This page collects calculated elastic constant C13, maximum zone-centre phonon frequency without LO shift, elastic constant C11 and shear modulus for 14 crystals that contain chlorine. The calculations used PBEsol in Quantum ESPRESSO.

| crystal | structure | C13 (GPa) | max. phonon at Γ, no LO shift (cm⁻¹) | C11 (GPa) | shear modulus (GPa) |
|---|---|---|---|---|---|
| Ag2ICl | P3m1 | 29.8 | 188.26 | 41.8 | 4 |
| CsClO3 | R3m | 10.3 | 926.42 | 33.5 | 8 |
| Ag3BrCl2 | I4/mmm | 44.2 | 181.67 | 65.0 | 9 |
| K5ICl4 | R-3m | 13.7 | 190.16 | 29.4 | 9 |
| CsPbBrCl2 | P4/mmm | 7.0 | 126.83 | 57.8 | 10 |
| BaICl | P4/nmm | 22.2 | 188.84 | 43.5 | 13 |
| KSr2AsCl2 | P-6m2 | 11.0 | 195.50 | 50.2 | 13 |
| BaSrCl4 | P4/mmm | 22.1 | 200.23 | 52.9 | 14 |
| BeCl2 | P3_121 | 12.8 | 601.09 | 31.3 | 14 |
| Ba2PCl | R-3m | 21.4 | 222.92 | 60.1 | 17 |
| LaCl3 | P6_3/m | 30.3 | 250.62 | 49.8 | 19 |
| SrCaPCl | P4/mmm | 11.9 | 250.16 | 70.7 | 30 |
| Li4NCl | R-3m | 15.8 | 617.55 | 95.5 | 32 |
| ZrBN2Cl | I-4m2 | 95.4 | 1641.38 | 180.8 | 34 |

Where the shear modulus is higher, the elastic constant C11 is usually higher too. BeCl2 and Ag3BrCl2 go against this tendency. BeCl2 has the higher shear modulus (14 GPa against 9 GPa), but its elastic constant C11 is lower (31.3 GPa against 65.0 GPa). The comparison of LaCl3 with CsPbBrCl2 gives one more exception. Here LaCl3 has the higher shear modulus of the two, at 19 GPa compared with 10 GPa. But LaCl3 has a lower elastic constant C11, at 49.8 GPa compared with 57.8 GPa for CsPbBrCl2.

Calculations like these do not show which crystals can be made. A few of the crystals listed exist only on paper.